Crystals that contain selenium, minimum direct gap, mean nearest-neighbour distance and density

The numbers in this table are calculated, not measured: minimum direct gap, mean nearest-neighbour distance and density for 7 crystals that contain selenium, from PBE runs in the unnamed plane-wave code.

| crystal | structure | minimum direct gap (eV) | mean nearest-neighbour distance (Å) | density (g/cm³) |
|---|---|---|---|---|
| NaLiSb2Se4 | Pmm2 | 0.3 | 2.777 | 4.8 |
| MgCdSe2 | P3m1 | 1.3 | 2.623 | 4.3 |
| ZrSeS | R3m | 0.2 | 2.616 | 4.4 |
| KInSe2 | I-42d | 1.4 | 2.792 | 3.8 |
| MgCdSeS | P3m1 | 1.4 | 2.554 | 3.9 |
| Ba4Cu2Se3O3 | Cm | 0.5 | 2.352 | 5.5 |
| Mg2Zn2TeSe3 | P3m1 | 0.7 | 2.563 | 4.2 |

If we group the 3 crystals that contain magnesium on their own, their minimum direct gap averages 1.1 eV. The others average 0.6 eV. Density and minimum direct gap tend to move in opposite directions here: where the density is higher, the minimum direct gap is mostly smaller. Not every pair follows it. For Ba4Cu2Se3O3 the density is 5.5 g/cm³ and for ZrSeS it is 4.4 g/cm³, but the minimum direct gap of Ba4Cu2Se3O3 (0.5 eV) is larger than that of ZrSeS (0.2 eV).